## Point defects in crystals that contain chlorine: maximum gap near the Fermi level, change in volume per atom, maximum atomic spin moment and distance to the site's neighbours

The table below gives calculated values of the maximum gap near the Fermi level, change in volume per atom, maximum atomic spin moment and distance to the site's neighbours for 14 point defects in crystals that contain chlorine. All calculations used PBEsol as implemented in VASP 6.6.1.

| crystal | crystal structure | defect | max. gap near the Fermi level (eV) | change in volume (%) | max. spin moment of an atom (μB) | mean distance to neighbours (Å) |
|---|---|---|---|---|---|---|
| BaCl2 | Pnma | 12.5% Te | 2.81 | 8.602 | 0.42 | 3.6742 |
| Cs2BrCl | P4/mmm | O-doped, cell of 32 atoms | 2.16 | 0.676 | 0.67 | 3.4630 |
| La2Br3Cl3 | Pm | 8.33% Se | 2.48 | 0.891 | 0.45 | 3.3350 |
| K2NaCl3 | P-3m1 | 8.33% Se, +1.5% biaxial strain in the (0001) plane | 3.49 | 1.764 | 0.49 | 3.2115 |
| K6BrCl5 | C2/m | 10% S | 3.83 | 0.734 | 0.49 | 3.1790 |
| PbCl2 | Pnma | In-doped, cell of 24 atoms | 1.70 | −0.802 | 0.39 | 2.8815 |
| CaCl2 | Pnnm | 12.5% Sb | 2.26 | 2.089 | 0.36 | 2.8681 |
| Na3ClO | Pm-3m | 25% P | 1.07 | 15.702 | 0.35 | 2.5726 |
| Rb2PtCl4 | P4/mmm | Au-doped, cell of 28 atoms | 0.89 | 0.682 | 0.40 | 2.4187 |
| Sc2BiClO4 | P4/mmm | 6.25% P | 0.96 | 4.542 | 0.26 | 2.4185 |
| RbNiCl3 | P6_3/mmc | Co-doped, cell of 30 atoms | 0.45 | −0.163 | 2.44 | 2.3923 |
| LiNbCl6 | R-3 | W-doped, cell of 32 atoms | 1.82 | −0.917 | 0.64 | 2.3188 |
| CdHClO | P6_3mc | Ag-doped, cell of 32 atoms | 1.50 | −0.523 | 0.39 | 2.3002 |
| Ba2CuClO2 | R-3m | Cd-doped, cell of 24 atoms | 1.29 | 1.823 | 0.15 | 2.1208 |

- Of all entries, K6BrCl5 with 10% S has the largest maximum gap near the Fermi level (3.83 eV) and Co-doped RbNiCl3 the smallest (0.45 eV).
- With few exceptions, the distance to the site's neighbours is larger where the maximum gap near the Fermi level is larger.
- Exceptions do occur. W-doped LiNbCl6 has a larger maximum gap near the Fermi level than Na3ClO with 25% P (1.82 eV against 1.07 eV), yet its distance to the site's neighbours is smaller (2.3188 Å against 2.5726 Å).
- Averaged over the 3 crystals that contain bromine, the maximum gap near the Fermi level is 2.82 eV. The remaining ones average 1.66 eV.